We report calculated electron affinity and surface energy for 11 films with (110) faces that contain oxygen. Calculations used r2SCAN in GPAW.

| crystal | crystal structure | film | electron affinity (eV) | surface energy (J/m²) |
|---|---|---|---|---|
| ZrHfO4(110) | I4_1/a | 7.1 Å | 2.040 | 1.22 |
| Ba2YTaO6(110) | Fm-3m | 8.9 Å | 2.810 | 1.52 |
| ZrSiO4(110) | I4_1/amd | 9.4 Å | 3.411 | 1.39 |
| Ag4WO4(110) | I4/mmm | 9.9 Å | 3.759 | 0.47 |
| Al4CO4(110) | Cmc2_1 | 9.6 Å | 3.773 | 2.61 |
| TiO2(110) | I4_1/amd | 4.0 Å | 4.010 | 1.72 |
| HfO2(110) | P4_2/mnm | 10.4 Å | 4.024 | 1.39 |
| LaVO4(110) | I4_1/amd | 7.9 Å | 4.109 | 0.76 |
| Ge2N2O(110) | Cmc2_1 | 9.8 Å | 4.251 | 1.51 |
| Zn2CdO3(110) | Cmc2_1 | 10.1 Å | 4.710 | 1.06 |
| TaRhO4(110) | I4_1md | 4.7 Å | 6.199 | 1.34 |

Electron affinity and surface energy show no systematic correlation here. For Ag4WO4(110) and Al4CO4(110), electron affinity agrees closely (3.759 eV against 3.773 eV), but surface energy does not (0.47 J/m² against 2.61 J/m²). Al4CO4(110) has the highest surface energy in the table (2.61 J/m²), and Ag4WO4(110) has the lowest surface energy (0.47 J/m²).